The degree of spin polarisation near the Fermi level and net spin moment per atom shown below for 8 crystals that contain cobalt were calculated with OFR2, with every run done in VASP. All calculations start from structures previously relaxed with PBEsol.

```json
[
  {"crystal": "Co3N2", "structure": "I4/mmm", "degree of spin polarisation (%)": 36.32, "net moment per atom (μB)": 0.18},
  {"crystal": "CoCu5", "structure": "C2/m", "degree of spin polarisation (%)": 36.38, "net moment per atom (μB)": 0.26},
  {"crystal": "CoPd5", "structure": "C2/m", "degree of spin polarisation (%)": 46.82, "net moment per atom (μB)": 0.62},
  {"crystal": "Co3Ni2IrRu2", "structure": "Pmmm", "degree of spin polarisation (%)": 7.56, "net moment per atom (μB)": 0.77},
  {"crystal": "CoCu", "structure": "Amm2", "degree of spin polarisation (%)": 63.32, "net moment per atom (μB)": 0.82},
  {"crystal": "CoNi5", "structure": "C2/m", "degree of spin polarisation (%)": 73.34, "net moment per atom (μB)": 0.83},
  {"crystal": "CoRh", "structure": "Amm2", "degree of spin polarisation (%)": 7.57, "net moment per atom (μB)": 1.12},
  {"crystal": "FeCo", "structure": "Amm2", "degree of spin polarisation (%)": 28.26, "net moment per atom (μB)": 1.97}
]
```

Co3N2 and FeCo mark the lower and upper limits of the net spin moment per atom, with 0.18 μB and 1.97 μB respectively. The net spin moment per atom and the degree of spin polarisation near the Fermi level appear to vary independently here.